Below are surface energy, electron affinity, ionisation energy and band gap for 10 films with (010) faces that contain selenium. Every value comes from PBE calculations done in VASP.

| crystal | crystal structure | film | surface energy (J/m²) | electron affinity (eV) | ionisation energy (eV) | band gap (eV) |
|---|---|---|---|---|---|---|
| CuSbSe2(010) | Pnma | 6.1 Å | 0.246 | 4.2 | 5.0 | 0.75 |
| Cd4Te3Se(010) | Cm | 11.5 Å | 0.171 | 4.1 | 5.4 | 1.30 |
| GaCuSeS(010) | Cc | 7.8 Å | 0.339 | 4.1 | 5.2 | 1.16 |
| Cd5Te4Se(010) | R3m | 6.9 Å | 0.220 | 3.9 | 5.4 | 1.43 |
| Mg3Zn3Se5S(010) | Cm | 12.3 Å | 0.350 | 3.9 | 6.0 | 2.13 |
| Zn2Cd3Se3S2(010) | Cm | 4.2 Å | 0.232 | 3.7 | 5.9 | 2.16 |
| Cd3TeSeS(010) | Cm | 4.4 Å | 0.195 | 3.7 | 5.7 | 2.00 |
| InSb3Te4Se2(010) | Cm | 4.2 Å | 0.116 | 3.7 | 5.1 | 1.38 |
| Sb4Te5Se(010) | C2/m | 4.2 Å | 0.140 | 3.6 | 5.0 | 1.39 |
| Sb4Te3Se3(010) | C2/m | 4.1 Å | 0.111 | 3.5 | 5.0 | 1.51 |

On the whole, electron affinity and surface energy rise together. Where the electron affinity is larger, the surface energy is mostly higher too. An exception is Cd4Te3Se(010) against Zn2Cd3Se3S2(010). Its electron affinity is larger (4.1 eV against 3.7 eV), yet its surface energy is lower (0.171 J/m² against 0.232 J/m²). A further pair goes against the trend as well. Compared with Mg3Zn3Se5S(010), CuSbSe2(010) has the larger electron affinity, 4.2 eV against 3.9 eV, but its surface energy, at 0.246 J/m², is lower than the 0.350 J/m² of Mg3Zn3Se5S(010). Looking down the surface energy column, the values run from 0.111 J/m² for Sb4Te3Se3(010) to 0.350 J/m² for Mg3Zn3Se5S(010).